## Calculated surface energy, ionisation energy, band gap and electron affinity of films that contain phosphorus

The following table holds the surface energy, ionisation energy, band gap and electron affinity of 20 films that contain phosphorus. All values come from calculations with r2SCAN in VASP.

| crystal | crystal structure | film | surface energy (J/m²) | ionisation energy (eV) | band gap (eV) | electron affinity (eV) |
|---|---|---|---|---|---|---|
| BPS4(100) | I-4 | 5.3 Å | 0.496 | 6.1 | 2.7 | 3.4 |
| In2AsP(11-20) | R3m | 4.2 Å | 0.517 | 5.5 | 2.0 | 3.5 |
| Al3GaP2N2(11-20) | P3m1 | 7.0 Å | 0.565 | 5.5 | 1.8 | 3.7 |
| Al5SbAs2P2(010) | Imm2 | 4.0 Å | 0.678 | 5.1 | 1.6 | 3.5 |
| Al3As2P(11-20) | P3m1 | 4.0 Å | 0.723 | 6.1 | 2.5 | 3.6 |
| Ga3As2P(010) | Imm2 | 17.8 Å | 0.726 | 5.2 | 1.2 | 4.0 |
| Al2AsP(11-20) | R3m | 3.9 Å | 0.745 | 6.1 | 2.5 | 3.6 |
| Al2In3As3P2(11-20) | R3m | 6.2 Å | 0.758 | 5.5 | 0.9 | 4.6 |
| Ga6As5P(010) | Cm | 6.0 Å | 0.775 | 5.3 | 0.6 | 4.8 |
| AlGaIn2P4(010) | Cm | 8.0 Å | 0.803 | 5.7 | 1.7 | 4.0 |
| Al2InP3(100) | Imm2 | 7.9 Å | 0.906 | 5.9 | 1.8 | 4.1 |
| GaP(110) | zinc blende | 13.6 Å | 0.924 | 5.5 | 1.2 | 4.3 |
| ZnSiP2(110) | I-42d | 7.6 Å | 0.973 | 5.8 | 1.2 | 4.6 |
| Al3Ga2P5(010) | Cm | 7.7 Å | 0.983 | 5.9 | 1.7 | 4.2 |
| AlGa4P5(11-20) | R3m | 5.8 Å | 1.000 | 5.7 | 0.7 | 5.0 |
| AlGa3P2N2(010) | Cm | 5.3 Å | 1.088 | 5.6 | 1.2 | 4.3 |
| ThAgPO(100) | P4/nmm | 4.0 Å | 1.170 | 4.1 | 0.5 | 3.6 |
| Ga5As2P3(100) | C2 | 4.4 Å | 1.391 | 4.9 | 0.3 | 4.6 |
| OsP2(010) | Pnnm | 14.7 Å | 2.003 | 5.6 | 0.8 | 4.8 |
| BP(110) | zinc blende | 16.0 Å | 2.102 | 5.7 | 0.6 | 5.1 |

BPS4(100) gives the largest band gap, 2.7 eV. At the other end, Ga5As2P3(100) gives 0.3 eV. In most cases a higher surface energy comes with a smaller band gap. A case that does not fit is the comparison of Al3Ga2P5(010) (surface energy 0.983 J/m², band gap 1.7 eV) with Al2In3As3P2(11-20) (surface energy 0.758 J/m², band gap 0.9 eV), where the higher surface energy is accompanied by a larger band gap. Al3Ga2P5(010) and AlGa4P5(11-20) have nearly the same surface energy (0.983 J/m² and 1.000 J/m²), but clearly different values of the band gap (1.7 eV and 0.7 eV).